**Table of lattice parameter b, formation energy and volume per atom for crystals of space group Pm that contain tellurium**

I ran r2SCAN+rVV10 calculations in VASP 6.6.1 for 17 crystals of space group Pm that contain tellurium and collected their lattice parameter b, formation energy and volume per atom in the table below. Unlike the calculated columns, the mean atomic mass needs nothing beyond the formula.

```json
[
  {"crystal": "In3Ge2BiTe8", "b (Å)": 4.234, "formation energy (eV/atom)": -0.26, "volume per atom (Å³)": 30.68, "mean atomic mass (u)": 122.8},
  {"crystal": "Ge4Te2SeS", "b (Å)": 3.927, "formation energy (eV/atom)": -0.11, "volume per atom (Å³)": 25.41, "mean atomic mass (u)": 82.1},
  {"crystal": "Ge4Te3Se", "b (Å)": 4.108, "formation energy (eV/atom)": -0.07, "volume per atom (Å³)": 26.38, "mean atomic mass (u)": 94.0},
  {"crystal": "W4TeSe3S4", "b (Å)": 3.267, "formation energy (eV/atom)": -0.72, "volume per atom (Å³)": 20.14, "mean atomic mass (u)": 102.3},
  {"crystal": "W3MoTe4Se4", "b (Å)": 3.388, "formation energy (eV/atom)": -0.34, "volume per atom (Å³)": 24.56, "mean atomic mass (u)": 122.8},
  {"crystal": "HfPtTeSe3", "b (Å)": 3.785, "formation energy (eV/atom)": -0.84, "volume per atom (Å³)": 24.91, "mean atomic mass (u)": 123.0},
  {"crystal": "Pb4Te2SeS", "b (Å)": 4.425, "formation energy (eV/atom)": -0.57, "volume per atom (Å³)": 31.23, "mean atomic mass (u)": 149.4},
  {"crystal": "Nb3WTe7S", "b (Å)": 3.480, "formation energy (eV/atom)": -0.44, "volume per atom (Å³)": 25.66, "mean atomic mass (u)": 115.7},
  {"crystal": "Ge4TeSeS2", "b (Å)": 3.796, "formation energy (eV/atom)": -0.19, "volume per atom (Å³)": 23.63, "mean atomic mass (u)": 70.2},
  {"crystal": "PtWTe2Se2", "b (Å)": 3.568, "formation energy (eV/atom)": -0.20, "volume per atom (Å³)": 24.39, "mean atomic mass (u)": 132.0},
  {"crystal": "Sn4Te2SeS", "b (Å)": 4.226, "formation energy (eV/atom)": -0.37, "volume per atom (Å³)": 29.26, "mean atomic mass (u)": 105.1},
  {"crystal": "Sn4TeSe2S", "b (Å)": 4.151, "formation energy (eV/atom)": -0.43, "volume per atom (Å³)": 28.08, "mean atomic mass (u)": 99.1},
  {"crystal": "Sn8Te3Se4S", "b (Å)": 4.213, "formation energy (eV/atom)": -0.39, "volume per atom (Å³)": 28.97, "mean atomic mass (u)": 105.0},
  {"crystal": "Sn4Te2Se3O3", "b (Å)": 3.625, "formation energy (eV/atom)": -0.65, "volume per atom (Å³)": 23.98, "mean atomic mass (u)": 84.6},
  {"crystal": "WMo3Te7Se", "b (Å)": 3.471, "formation energy (eV/atom)": -0.28, "volume per atom (Å³)": 25.60, "mean atomic mass (u)": 120.3},
  {"crystal": "Ge4TeSe3", "b (Å)": 3.890, "formation energy (eV/atom)": -0.15, "volume per atom (Å³)": 24.83, "mean atomic mass (u)": 81.9},
  {"crystal": "GeSb2Te3Se", "b (Å)": 4.188, "formation energy (eV/atom)": -0.13, "volume per atom (Å³)": 29.93, "mean atomic mass (u)": 111.1}
]
```

I see a tendency for the lattice parameter b to follow the volume per atom: where the volume per atom is larger, the lattice parameter b is mostly larger too. An example against the trend: WMo3Te7Se has a larger volume per atom than Ge4TeSeS2, 25.60 Å³ compared with 23.63 Å³, and still a smaller lattice parameter b, 3.471 Å compared with 3.796 Å.

Taking only the 5 crystals that contain tungsten, I get a mean lattice parameter b of 3.435 Å, compared with 4.047 Å for all other entries. Of all entries, Pb4Te2SeS shows the largest lattice parameter b (4.425 Å), while W4TeSe3S4 shows the smallest lattice parameter b (3.267 Å).